The table lists the formation energy and net spin moment per atom outside the frozen 4f shells of 17 crystals of four elements. All values were calculated with PBE in VASP 6.6.1.

| crystal | structure | formation energy (eV/atom) | net moment per atom, without frozen 4f (μB) |
|---|---|---|---|
| SmErTa2Co22 | Cm | -0.089 | 1.122 |
| Dy3Fe12Pd8Si6 | Fm-3m | -0.348 | 0.920 |
| Nd3Fe4Ni9B2 | P6/mmm | -0.265 | 0.681 |
| LiHo4Fe4Cu3 | P6_3mc | 0.093 | 0.641 |
| Tm2Mn3Rh9As7 | P-6 | -0.647 | 0.495 |
| SmFe2SiB | Cmcm | -0.410 | 0.414 |
| Tb6Zr3Cr4C | P6_3/mmc | 0.208 | 0.393 |
| ErFe3BC2 | P6_3/mmc | -0.003 | 0.369 |
| Dy4Zn4FeGe6 | Cmc2_1 | -0.506 | 0.205 |
| TbCoIrGe2 | P4/nmm | -0.620 | 0.017 |
| PrNi2GeB | Cmcm | -0.406 | 0.000 |
| ErCr3B3C | Cmcm | 0.008 | 0.000 |
| DyMg2Cr3S8 | R-3m | -1.400 | 0.000 |
| Ho2Zr7Co2Ge4 | P4/mbm | -0.591 | 0.000 |
| ErLuCo2C4 | Pmc2_1 | 0.008 | 0.000 |
| SmMg3MnCu | Cmmm | 0.035 | 0.000 |
| Pr2TbMnB7 | Cmcm | -0.414 | 0.000 |

There is no clear trend between formation energy and net spin moment per atom outside the frozen 4f shells in this set of crystals. Of the crystals in the table, 6 contain iron. On average, their net spin moment per atom outside the frozen 4f shells is 0.538 μB. For the remaining ones it is 0.184 μB.